## Computed mean nearest-neighbour distance, estimated Vickers hardness and bulk modulus of selected crystals that contain phosphorus

For 12 crystals that contain phosphorus, the mean nearest-neighbour distance, estimated Vickers hardness and bulk modulus were calculated with MACE-MPA-0, using MACE, and are listed in the table.

\begin{tabular}{lrrr}
\hline
crystal & mean nearest-neighbour distance (Å) & estimated Vickers hardness (GPa) & bulk modulus (GPa) \\
\hline
In4Sb2AsP (Cm) & 2.676 & 2.8 & 46 \\
In2AsP (Ima2) & 2.610 & 3.7 & 61 \\
In5AsP3N (R3m) & 2.467 & 4.0 & 69 \\
AlBSbP (I2\_12\_12\_1) & 2.206 & 4.5 & 79 \\
Al3SbAsP (P3m1) & 2.457 & 4.7 & 72 \\
Al2Ga3InP6 (C2) & 2.399 & 6.2 & 83 \\
Al2Ga4AsP5 (P1) & 2.390 & 6.3 & 84 \\
AlB3P4 (P-43m) & 2.032 & 8.2 & 111 \\
B4As3P (P-43m) & 2.021 & 12.6 & 174 \\
Al6PN5 (Cm) & 1.947 & 12.7 & 159 \\
B5P4N (R3m) & 1.839 & 13.2 & 173 \\
B6As2PN3 (P31m) & 1.714 & 13.4 & 192 \\
\hline
\end{tabular}

In most cases, a crystal whose estimated Vickers hardness is higher also has a higher bulk modulus. The trend does not hold for Al3SbAsP and AlBSbP. Although Al3SbAsP has a higher estimated Vickers hardness (4.7 GPa versus 4.5 GPa), its bulk modulus is lower, at 72 GPa compared with 79 GPa. Of the crystals listed, 4 contain indium. Their mean estimated Vickers hardness is 4.2 GPa, compared with 9.4 GPa for the others.